The table lists change in volume per atom and density of states near the Fermi level for 8 antimony-doped crystals, calculated with PBE in VASP 6.6.1.

<table>
<tr><th>crystal</th><th>crystal structure</th><th>defect</th><th>change in volume (%)</th><th>DOS within 0.4 eV of the Fermi level (states/eV per atom)</th></tr>
<tr><td>Nb8N5</td><td>Cmmm</td><td>Sb-doped, cell of 26 atoms</td><td>2.5</td><td>0.51</td></tr>
<tr><td>Si7Ge</td><td>R3</td><td>Sb-doped, cell of 32 atoms</td><td>1.3</td><td>0.19</td></tr>
<tr><td>Cd2SnSe3</td><td>P-3m1</td><td>Sb-doped, cell of 24 atoms</td><td>0.0</td><td>0.14</td></tr>
<tr><td>IrRu3O8</td><td>Pmmm</td><td>Sb-doped, cell of 24 atoms</td><td>2.2</td><td>0.57</td></tr>
<tr><td>CdSn5O6</td><td>Pmm2</td><td>Sb-doped, cell of 24 atoms</td><td>-2.3</td><td>0.14</td></tr>
<tr><td>Ni2Pt2Si3Ge</td><td>P4mm</td><td>Sb-doped, −2% biaxial strain in the (001) plane, cell of 32 atoms</td><td>1.8</td><td>0.35</td></tr>
<tr><td>FeTe2</td><td>Pnnm</td><td>Sb-doped, cell of 24 atoms</td><td>-0.4</td><td>0.37</td></tr>
<tr><td>Mg2SnPCl3</td><td>P4/mmm</td><td>Sb-doped, cell of 28 atoms</td><td>-0.5</td><td>0.16</td></tr>
</table>

At 2.5 %, the change in volume per atom of Sb-doped Nb8N5 is the largest change in volume per atom in the table. At -2.3 %, that of Sb-doped CdSn5O6 is the smallest change in volume per atom. Crystals with a higher density of states near the Fermi level mostly have a larger change in volume per atom. The trend does not hold for Sb-doped FeTe2 and Sb-doped Si7Ge. Sb-doped FeTe2 has the higher density of states near the Fermi level, 0.37 states/eV per atom against 0.19 states/eV per atom, but its change in volume per atom is smaller, -0.4 % against 1.3 %.